### Effective electron mass and minimum optical phonon frequency for a set of crystals that contain bismuth

This table holds the effective electron mass and minimum optical phonon frequency of 7 crystals that contain bismuth. All values were computed in the unnamed code at the PBEsol level.

```
crystal,electron mass (mₑ),min. optical phonon at Γ (cm⁻¹)
Sc2AlBiO6 (P-6m2),0.68,-245.8
LaIn2BiO6 (R32),0.64,-140.0
AuBiF4 (Cmmm),0.64,-240.5
NbBiO4 (Cmmm),0.53,-174.0
KHf2BiO6 (I-42m),0.46,-147.1
Sr2Ca2Bi2O (Imm2),0.20,48.8
LiBiPCl (Pmn2_1),0.14,46.6
```

The minimum optical phonon frequency is highest for Sr2Ca2Bi2O (48.8 cm⁻¹) and lowest for Sc2AlBiO6 (−245.8 cm⁻¹). In most cases a crystal whose effective electron mass is larger than another's has a minimum optical phonon frequency that is lower. One case against the tendency: LaIn2BiO6 has an effective electron mass of 0.64 mₑ and NbBiO4 one of 0.53 mₑ, but the minimum optical phonon frequency of LaIn2BiO6 (−140.0 cm⁻¹) is higher than that of NbBiO4 (−174.0 cm⁻¹).

The phonon frequencies below follow the common convention that an imaginary frequency is printed as a negative number. If such a value occurs, the structure is unstable in the form shown.